This table collects the density and mean nearest-neighbour distance of 8 crystals that contain arsenic. The values come from PBE calculations carried out in Quantum ESPRESSO 7.5.

| crystal | structure | density (g/cm³) | mean nearest-neighbour distance (Å) |
|---|---|---|---|
| In4Sb3As | Amm2 | 5.4 | 2.779 |
| Al2In3Sb3As2 | R3m | 4.9 | 2.682 |
| AlGaIn2As3P | R3m | 4.7 | 2.516 |
| Al4Sb3As | Amm2 | 4.0 | 2.597 |
| HfGaNi2As | I4mm | 9.8 | 2.454 |
| CaZn2As2 | P-3m1 | 5.0 | 2.638 |
| Al2GaInAsP3 | Pmm2 | 3.7 | 2.415 |
| AlIn2AsN4 | I-42m | 5.6 | 2.017 |

Sorting by density gives no consistent order in mean nearest-neighbour distance. No crystal in the table exceeds the density of HfGaNi2As, which is 9.8 g/cm³. None falls below that of Al2GaInAsP3, which is 3.7 g/cm³.

Not all of these crystals need be attainable in practice. Calculations of this type cannot decide that, and some exist only on paper.